For 11 sheets that contain selenium, we calculated the band gap, electron affinity and ionisation energy with PBE in GPAW, and the results are listed in the table. The crystal structures were relaxed beforehand with a different method, rev-vdW-DF2.

| crystal | form | band gap (eV) | electron affinity (eV) | ionisation energy (eV) |
|---|---|---|---|---|
| B2SeC | 3 layers | 0.23 | 3.618 | 3.843 |
| SnSe | 2 layers | 0.81 | 3.469 | 4.282 |
| Ge2SeS | single layer | 1.29 | 3.316 | 4.604 |
| Sb4Te3Se3 | 2 layers | 0.37 | 4.388 | 4.757 |
| MnGeP2Se6 | 2 layers | 0.58 | 4.367 | 4.942 |
| WSe2 | single layer | 1.64 | 3.340 | 4.982 |
| MoSe2 | 3 layers | 1.02 | 4.037 | 5.058 |
| PtSnP2Se6 | 2 layers | 0.81 | 4.333 | 5.148 |
| ZrSe2 | single layer | 0.33 | 5.149 | 5.477 |
| ZrSn2Se6 | single layer | 0.20 | 5.503 | 5.707 |
| GaSe | single layer | 2.01 | 3.834 | 5.841 |

Of all the crystals listed, GaSe has the largest band gap (2.01 eV) and ZrSn2Se6 the smallest (0.20 eV). A larger band gap usually goes with a smaller electron affinity in this table. This is a tendency, and it has exceptions. A counterexample is MnGeP2Se6, which has a larger band gap than B2SeC (0.58 eV against 0.23 eV) and still an electron affinity that is larger (4.367 eV against 3.618 eV).